The following bulk modulus, Debye temperature and shear modulus values were obtained from UPET 0.3.1 calculations with PET-OMat-S. The set comprised 8 crystals of space group P4mm.

```
crystal     bulk modulus (GPa)  elastic Debye temperature (K)  shear modulus (GPa)
ZrInCoAu                    95                          169.2                   18
CoNi3Pt4                   203                          315.0                   79
Co2NiCu4Pt                 168                          370.3                   70
Cr2Cu2AsP                  111                          395.2                   56
TiTaCo3Ru3                 222                          407.7                   93
NbAlNiCu                   159                          421.2                   67
VAlCoCu                    154                          448.5                   65
ZrHf2MoN4                  254                          449.3                  100
```

Ordering the table by shear modulus and by bulk modulus gave the same sequence throughout. ZrHf2MoN4 came out with the highest shear modulus, 100 GPa. At the other end, ZrInCoAu gave 18 GPa.